**Median optical transition energy and reflectance at 589 nm of crystals of four elements**

For 6 crystals of four elements, we calculate the median optical transition energy and reflectance at 589 nm with r2SCAN (shifted to the QSGW gap), running the calculations in VASP, and collect the results in the table below. The mean atomic mass is simple arithmetic on the formula, not an output of the calculations. Whether every one of these crystals can be made is a question such calculations leave open. Some exist only on paper.

```
crystal,structure,mean atomic mass (u),median optical transition energy (eV),reflectance at 589 nm (%)
LaScAl2O6,P-3m1,33.4,12.904,8.45
La2AlInO6,R-3,51.6,11.444,10.31
La2AlGaO6,R-3,47.1,11.748,10.63
La2ScAlO6,R-3,44.6,11.498,10.81
Ba2BiSbO6,R-3,70.1,9.799,12.39
Ti2SnPbO6,I4mm,51.8,8.302,15.92
```

Ti2SnPbO6 has the highest reflectance at 589 nm in the table, 15.92 %, while LaScAl2O6 has the lowest, 8.45 %. Where the reflectance at 589 nm is higher, the median optical transition energy tends to be lower. Compare La2AlGaO6 with La2AlInO6. The reflectance at 589 nm is higher for La2AlGaO6, 10.63 % against 10.31 %, and still the median optical transition energy of La2AlGaO6 is higher: 11.748 eV against 11.444 eV.